Density and lattice parameter a of crystals of space group R-3m that contain chlorine

The following table gives the density and lattice parameter a of 8 crystals of space group R-3m that contain chlorine, as calculated with PBE+D3(BJ) in the unnamed plane-wave code. The mean atomic mass given in the table was not a result of the calculations but followed directly from the chemical formula.

| crystal | mean atomic mass (u) | density (g/cm³) | a (Å) |
|---|---|---|---|
| HfNCl | 76 | 7.420 | 3.57 |
| InAuCl4 | 76 | 5.141 | 4.03 |
| CdCl2 | 61 | 4.034 | 3.86 |
| AlAuCl4 | 61 | 4.763 | 3.71 |
| ZnCl2 | 45 | 3.528 | 3.56 |
| NiCl2 | 43 | 3.640 | 3.45 |
| CaCl2 | 37 | 2.253 | 4.11 |
| MgCl2 | 32 | 2.369 | 3.62 |

The density ranged from 2.253 g/cm³ for CaCl2 to 7.420 g/cm³ for HfNCl. On the whole, the density increased with the mean atomic mass, so that crystals with a higher mean atomic mass mostly had a higher density. An exception to this tendency was ZnCl2: its mean atomic mass was higher than that of NiCl2 (45 u against 43 u), yet its density was lower (3.528 g/cm³ against 3.640 g/cm³). The density difference between ZnCl2 and NiCl2 arose from the space per atom: the atoms of ZnCl2 occupied 21.38 Å³ and those of NiCl2 19.71 Å³, which more than offset the greater mean atomic mass of ZnCl2.